### Mean nearest-neighbour distance and maximum zone-centre phonon frequency without LO shift across crystals that contain cerium

The table lists mean nearest-neighbour distance and maximum zone-centre phonon frequency without LO shift for 13 crystals that contain cerium. All values were calculated with SevenNet-l3i5 in SevenNet.

```
crystal     structure  mean nearest-neighbour distance (Å)  max. phonon at Γ, no LO shift (cm⁻¹)
LaCeTa2Se2       P4mm                                2.889                                 180.4
CeN         rock salt                                2.523                                 189.3
CeP         rock salt                                2.899                                 214.1
CeS         rock salt                                2.841                                 241.0
CeC         rock salt                                2.597                                 291.6
CeNi2SiGe        I4mm                                2.488                                 326.9
BaCeO2F2          R3m                                2.365                                 585.1
Ce2TiO6         P-3m1                                2.182                                 602.3
SrCePdO4         I4mm                                2.132                                 644.6
Ce2AlRuO6      P4/mmm                                2.063                                 680.2
CeAl2PbO6         R32                                2.018                                 701.5
CeNO4        I4_1/amd                                1.587                                 756.2
CeB6            Pm-3m                                1.831                                1365.1
```

CeB6 has the highest maximum zone-centre phonon frequency without LO shift in the table, 1365.1 cm⁻¹. LaCeTa2Se2 has the lowest maximum zone-centre phonon frequency without LO shift, 180.4 cm⁻¹. Crystals with a higher maximum zone-centre phonon frequency without LO shift tend to have a smaller mean nearest-neighbour distance. CeS breaks the tendency. With 241.0 cm⁻¹, its maximum zone-centre phonon frequency without LO shift is higher than the 189.3 cm⁻¹ of CeN. Its mean nearest-neighbour distance of 2.841 Å is larger than the 2.523 Å of CeN.